Calculated static permittivity, band gap and refractive index for crystals of three elements

The table below lists 6 crystals of three elements with their static permittivity, band gap and refractive index. All of these values come from PBE calculations run in VASP 6.6.1.

```
crystal             static relative permittivity  band gap (eV)  long-wavelength refractive index
LiBC (P6_3/mmc)                             17.1          0.849                             3.421
CaCu2O2 (I4_1/amd)                          45.8          1.587                             2.532
Li2BrCl (R-3m)                              17.1          5.023                             1.788
LiAlO2 (P3m1)                                7.8          1.997                             1.754
Cs2HfF6 (P-3m1)                              9.2          7.223                             1.489
NaHF2 (R-3m)                                 5.0          6.816                             1.305
```

Of all the crystals here, Cs2HfF6 has the largest band gap, at 7.223 eV, and LiBC has the smallest, at 0.849 eV. In general, a higher refractive index comes with a smaller band gap in this table, with some exceptions. One pair that breaks the pattern is Li2BrCl and LiAlO2. The refractive index of Li2BrCl is 1.788 and that of LiAlO2 is 1.754, yet the band gap of Li2BrCl, 5.023 eV, is larger than the 1.997 eV of LiAlO2. Li2BrCl and LiAlO2 have nearly the same refractive index, 1.788 and 1.754, but their band gap differs clearly: 5.023 eV against 1.997 eV.